The table below gives the lattice parameter a, lattice parameter b and density of 9 crystals of space group Pmmm that contain antimony, calculated with PET-OMAD-S in UPET.

```
crystal	a (Å)	b (Å)	density (g/cm³)
Ag3AuPd3Sb	3.8563	4.141	12.249
LiLaCdSb2	4.2532	4.307	6.557
LiLaCdSbAs	4.1679	6.603	6.473
Ba2AuSbSe4	4.3587	5.933	6.258
CaZn2BiSb	4.3220	5.471	5.916
CaZn2SbN	3.3200	4.920	5.857
Ba2AuSbS4	4.2016	5.302	5.340
CaZn2SbP	3.7718	5.354	4.857
SrCaSbI	4.6756	4.672	4.526
```

There is no evident trend linking the lattice parameter a to the density across these entries. Among the crystals that contain zinc, 3 in all, the mean lattice parameter a comes to 3.8046 Å, whereas the other entries give a mean of 4.2522 Å.

It should be borne in mind that some of these crystals exist only on paper, as calculations such as these cannot establish whether each can be made.